### Gap between filled and empty levels, maximum shift of a host atom, outward shift of the neighbours and maximum atomic spin moment, point defects in crystals that contain molybdenum

Listed below are 6 point defects in crystals that contain molybdenum. Their gap between filled and empty levels, maximum shift of a host atom, outward shift of the neighbours and maximum atomic spin moment were calculated in the unnamed plane-wave code with r2SCAN+rVV10.

```
crystal,crystal structure,defect,gap between filled and empty levels (eV),max. shift of a host atom (Å),mean outward shift of neighbours (Å),max. spin moment of an atom (μB)
MoS2,P6_3/mmc,"Mo-on-S antisite, cell of 24 atoms",0.23,0.070,-0.044,1.8
W2Mo2TeSe7,Cm,"Mo-on-Se antisite (site 1 of 7), cell of 24 atoms",0.16,0.180,-0.072,1.7
CoMoTeO6,–,"Co vacancy, sheet, cell of 35 atoms",0.06,0.295,0.127,3.0
MoTe2,R3m,"Mo vacancy, cell of 35 atoms",0.06,0.298,-0.157,0.4
W3MoTe4Se4,Pm,"Te vacancy (site 2 of 4), cell of 23 atoms",0.00,0.100,-0.064,0.0
Mo2TeS3,P3m1,"Mo-on-Te antisite, cell of 24 atoms",0.00,0.062,-0.050,1.6
```

Maximum atomic spin moment and outward shift of the neighbours tend to rise together in this table. For the Mo-on-Se antisite in W2Mo2TeSe7 the maximum atomic spin moment is larger than for the Te vacancy in W3MoTe4Se4 (1.7 μB, 0.0 μB), but the outward shift of the neighbours is smaller (−0.072 Å, −0.064 Å). Outward shift of the neighbours is largest for the Co vacancy in CoMoTeO6 (0.127 Å) and smallest for the Mo vacancy in MoTe2 (−0.157 Å).